The band gaps given here for 7 crystals of four elements came from G0W0@PBEsol calculations run in VASP 6.6.1. The crystal structures had been relaxed with PBEsol before these calculations. The mean atomic mass was worked out from the formula and was not part of the computed results.

```
crystal	structure	mean atomic mass (u)	band gap (eV)
ZrTiPb2O6	P4mm	64.95	3.6
AlInSbAs	Pmm2	84.62	0.7
Sn4TeSeS2	Pm	93.19	0.5
CdSiH2O4	Pm	25.81	4.2
CsKH2F4	I422	31.25	10.3
Al2In3SbP4	Cm	64.41	1.4
Be3CdSe3S	R3m	51.05	3.6
```

A higher mean atomic mass tended to go with a smaller band gap in this table. ZrTiPb2O6 and Al2In3SbP4 did not fit this. The mean atomic mass of ZrTiPb2O6 was higher (64.95 u against 64.41 u), but its band gap, 3.6 eV, was larger than the 1.4 eV of Al2In3SbP4. At the two ends of the range of band gap stood CsKH2F4 with 10.3 eV and Sn4TeSeS2 with 0.5 eV.